## Table of gap between filled and empty levels and maximum atomic spin moment, point defects in crystals that contain silicon

Set: 9 point defects in crystals that contain silicon. Quantities: gap between filled and empty levels and maximum atomic spin moment. Source: HSE06 calculations in VASP. The input structures had been relaxed with r2SCAN first.

\begin{tabular}{lrrrr}
\hline
crystal & crystal structure & defect & gap between filled and empty levels (eV) & max. spin moment of an atom (μB) \\
\hline
Ge2SiN4 & spinel & Ga-doped, cell of 28 atoms & 0.0 & 0.1 \\
RuSi & P2\_13 & 6.25\% Ir & 0.0 & 0.2 \\
Si3Sn & P3m1 & Si vacancy (next to 4 Si), cell of 35 atoms & 0.0 & 0.0 \\
Si3Ge & P3m1 & P-doped, cell of 36 atoms & 0.0 & 0.0 \\
Si & diamond & Co-doped, cell of 32 atoms & 0.0 & 1.5 \\
Si2GeN4 & Imma & C-doped, cell of 28 atoms & 0.8 & 0.3 \\
Al2SiO5 & Pnma & P-doped, cell of 32 atoms & 1.8 & 0.4 \\
SiC & R3m & V-doped, cell of 70 atoms & 2.4 & 1.0 \\
Ni2SiO4 & spinel & S-doped, cell of 28 atoms & 3.1 & 1.7 \\
\hline
\end{tabular}

A larger maximum atomic spin moment usually goes with a larger gap between filled and empty levels in this table. Co-doped Si goes against this. Its maximum atomic spin moment is larger than that of C-doped Si2GeN4 (1.5 μB against 0.3 μB). Yet its gap between filled and empty levels is smaller (0.0 eV against 0.8 eV). Split the table by whether the crystals contain germanium. The 3 that do have a mean maximum atomic spin moment of 0.1 μB. The others have 0.8 μB.